# Results for crystals of two elements: elastic constant C12, Young's modulus and volume per atom

The table lists the elastic constant C12, Young's modulus and volume per atom of 13 crystals of two elements, calculated with PBEsol in the unnamed code.

| crystal | C12 (GPa) | Young's modulus (GPa) | volume per atom (Å³) |
|---|---|---|---|
| AlNi (CsCl type) | 148.6 | 204.3 | 11.724 |
| GdAs (rock salt) | 20.3 | 125.9 | 24.422 |
| WC (WC type) | 242.4 | 719.0 | 10.286 |
| NbCo2 (cubic Laves) | 189.8 | 335.2 | 12.228 |
| ThSn3 (Cu3Au type) | 62.6 | 95.5 | 25.745 |
| Ta6V7 (R-3m) | 173.8 | 157.5 | 15.259 |
| NaHg2 (P6/mmm) | 33.1 | 37.5 | 23.206 |
| PdSe (P4_2/m) | 92.5 | 60.6 | 19.471 |
| Nb3Se4 (P6_3/m) | 40.8 | 126.1 | 21.175 |
| YPt3 (Cu3Au type) | 152.4 | 227.6 | 16.767 |
| PtAs2 (Pa-3) | 70.5 | 229.9 | 17.824 |
| WGe2 (P6_222) | 88.6 | 268.0 | 14.934 |
| CuIr (P-3m1) | 189.0 | 287.7 | 13.017 |

No crystal in the table has an elastic constant C12 above that of WC, which is 242.4 GPa, and none has one below that of GdAs, which is 20.3 GPa. There is a general trend in the table. When the elastic constant C12 is higher, the volume per atom is in most cases smaller.

Compare ThSn3 with NaHg2: the elastic constant C12 is higher for ThSn3 (62.6 GPa) than for NaHg2 (33.1 GPa), while the volume per atom of ThSn3 (25.745 Å³) is larger than that of NaHg2 (23.206 Å³). This is an exception to the tendency. The comparison of Ta6V7 with AlNi shows the same kind of departure. Although Ta6V7 has a higher elastic constant C12 than AlNi (173.8 GPa versus 148.6 GPa), its volume per atom is larger, 15.259 Å³ as opposed to 11.724 Å³.